# Volume per atom and formation energy of crystals of four elements

For 9 crystals of four elements, the volume per atom and formation energy were calculated with PET-OMat-S+D3(BJ), using UPET. The results are given in the following table.

```
crystal           volume per atom (Å³)  formation energy (eV/atom)
Al2InBAs4 (Pm)                    21.5                      -0.113
AlB2AsP2 (Imm2)                   14.7                      -0.175
BiSb2AsS6 (Cm)                    23.6                      -0.305
ZnPbTeSe (Pmm2)                   29.3                      -0.305
AlGa2AsP2 (Cm)                    21.0                      -0.416
Co4SbAs3S4 (R3)                   14.5                      -0.545
Al3In2B3N8 (Pm)                    9.7                      -0.759
Mo3TeSeS4 (Cm)                    19.0                      -0.832
Zr2HfSeS5 (P3m1)                  22.2                      -1.627
```

Among these crystals the formation energy is highest for Al2InBAs4 (-0.113 eV/atom) and lowest for Zr2HfSeS5 (-1.627 eV/atom). Within this set, the formation energy gives no clear indication of the volume per atom. For the 5 entries that contain arsenic, the mean formation energy comes to -0.311 eV/atom. The rest of the table averages -0.881 eV/atom.